# Computed values of effective hole mass and band gap, crystals that contain gallium

For 10 crystals that contain gallium, we calculated the effective hole mass and band gap with PBEsol, using GPAW 26.7.0. The results are collected in the following table. For the geometry, we used structures that had already been relaxed with PBE. No calculation is involved in the mean atomic mass. It is fixed by the formula.

| crystal | mean atomic mass (u) | hole mass (mₑ) | band gap (eV) |
|---|---|---|---|
| Ga6AsP5 (C2) | 54.01 | 0.17 | 1.31 |
| Al2Ga4SbAs2P3 (Cm) | 58.12 | 0.17 | 0.60 |
| Y3Sc2GaN6 (P3m1) | 42.53 | 0.51 | 0.30 |
| ScAl2Ga2N5 (P1) | 30.84 | 0.55 | 1.84 |
| GaIn2BiSe6 (R3) | 98.22 | 0.57 | 0.65 |
| Sc3AlGa2N6 (C2/m) | 32.11 | 0.58 | 1.19 |
| ScAl2Ga2N5 (P-1) | 30.84 | 0.68 | 2.09 |
| ZnGa2O4 (spinel) | 38.40 | 1.44 | 2.23 |
| LuGa3O6 (R3) | 48.01 | 2.45 | 2.49 |
| ScGaN2 (P3m1) | 35.67 | 2.55 | 2.03 |

The 4 crystals that contain aluminium have a mean effective hole mass of 0.49 mₑ, while the others average 1.28 mₑ. Crystals with a larger band gap mostly have a larger effective hole mass as well. Ga6AsP5 and GaIn2BiSe6 go against this tendency. With a band gap of 1.31 eV, Ga6AsP5 is above GaIn2BiSe6 (0.65 eV), while the effective hole mass of Ga6AsP5, 0.17 mₑ, is smaller than that of GaIn2BiSe6, 0.57 mₑ. The tendency also breaks down for ScAl2Ga2N5 (P1) and Sc3AlGa2N6. Although ScAl2Ga2N5 (P1) has a larger band gap than Sc3AlGa2N6, 1.84 eV versus 1.19 eV, its effective hole mass of 0.55 mₑ is smaller than the 0.58 mₑ of Sc3AlGa2N6.